## The volume per atom and density of crystals of three elements

Calculations with SevenNet-l3i5, carried out in SevenNet, provide the volume per atom and density of the 11 crystals of three elements listed in the table below. Unlike the other columns, the mean atomic mass is not calculated but is determined by the formula alone.

| crystal | structure | volume per atom (Å³) | mean atomic mass (u) | density (g/cm³) |
|---|---|---|---|---|
| CoNiSi2 | Pmc2_1 | 11.98 | 43.4 | 6.02 |
| Ge2SnN4 | P2_1/m | 14.18 | 45.7 | 5.35 |
| WGeO5 | I4mm | 16.72 | 48.1 | 4.77 |
| TaSiC2 | P6_3mc | 12.39 | 58.3 | 7.81 |
| Hf2GeO6 | C2 | 20.95 | 58.4 | 4.63 |
| NiPdGe2 | Pmc2_1 | 15.08 | 77.6 | 8.54 |
| HfPbO3 | cubic perovskite | 14.35 | 86.7 | 10.03 |
| AlGa3Sb4 | P-43m | 29.70 | 90.4 | 5.06 |
| Al5Ga3Au4 | P-43m | 19.04 | 94.3 | 8.23 |
| CeCuSn | P6_3mc | 23.18 | 107.5 | 7.70 |
| CoAu2Sn | P4mm | 17.16 | 142.9 | 13.83 |

The largest volume per atom in the table belongs to AlGa3Sb4, at 29.70 Å³, while the smallest is that of CoNiSi2, at 11.98 Å³. On the whole, the mean atomic mass is higher where the volume per atom is larger.

Compared with CoAu2Sn, AlGa3Sb4 has the larger volume per atom (29.70 Å³ against 17.16 Å³) and nevertheless the lower mean atomic mass (90.4 u against 142.9 u), contrary to the tendency. Although the volume per atom of Ge2SnN4 (14.18 Å³) is close to that of HfPbO3 (14.35 Å³), the two differ markedly in mean atomic mass, with 45.7 u and 86.7 u.